SIESTA calculations at the PBE+U level provide the maximum atomic spin moment and maximum gap near the Fermi level listed here for 14 point defects in crystals that contain oxygen. Before these calculations, all structures were relaxed with PBEsol.

| crystal | crystal structure | defect | max. spin moment of an atom (μB) | max. gap near the Fermi level (eV) |
|---|---|---|---|---|
| Li2WO4 | spinel | V-doped, cell of 28 atoms | 0.21 | 3.9 |
| ZnWO4 | F-43m | 25% V | 0.26 | 4.1 |
| NiO | R-3m | Au-doped, cell of 28 atoms | 1.67 | 1.2 |
| Na3CuO2 | Ibam | Cu vacancy, cell of 23 atoms | 0.24 | 1.5 |
| Li4GeO4 | Cmcm | Al-doped, cell of 36 atoms | 0.22 | 4.2 |
| BaTiO3 | R3m | 8.33% N | 0.71 | 1.6 |
| CrHO2 | Cm | H interstitial, cell of 33 atoms | 3.57 | 1.2 |
| Ca3MnO4 | C2/m | 8.33% Sc, +0.5% biaxial strain in the (010) plane | 4.54 | 2.4 |
| NbVO5 | Cc | 3.33% N | 0.65 | 1.0 |
| ZrHfO4 | I4_1/a | Cu-doped, cell of 24 atoms | 0.35 | 3.1 |
| Ba2SrTi3O9 | Amm2 | O vacancy (site 1 of 6), cell of 29 atoms | 0.33 | 1.9 |
| ZrHfTi2O8 | Pm | In-doped, cell of 24 atoms | 0.16 | 3.6 |
| Mn2ZnO4 | I4_1/amd | Li interstitial, cell of 29 atoms | 4.12 | 0.7 |
| HfTiO4 | P2_12_12 | Hf vacancy, cell of 23 atoms | 0.63 | 2.8 |

Maximum gap near the Fermi level and maximum atomic spin moment tend to move in opposite directions here: a larger maximum atomic spin moment mostly comes with a smaller maximum gap near the Fermi level. Compared with NbVO5 with 3.33% N, Ca3MnO4 with 8.33% Sc has the larger maximum atomic spin moment (4.54 μB against 0.65 μB), yet its maximum gap near the Fermi level, at 2.4 eV against 1.0 eV, is larger.

The Hf vacancy in HfTiO4 and the Cu vacancy in Na3CuO2 also run against the trend. With 0.63 μB against 0.24 μB, the Hf vacancy in HfTiO4 has the larger maximum atomic spin moment, but its maximum gap near the Fermi level of 2.8 eV is larger than the 1.5 eV found for the Cu vacancy in Na3CuO2. Maximum gap near the Fermi level ranges from 0.7 eV for the Li interstitial in Mn2ZnO4 to 4.2 eV for Al-doped Li4GeO4.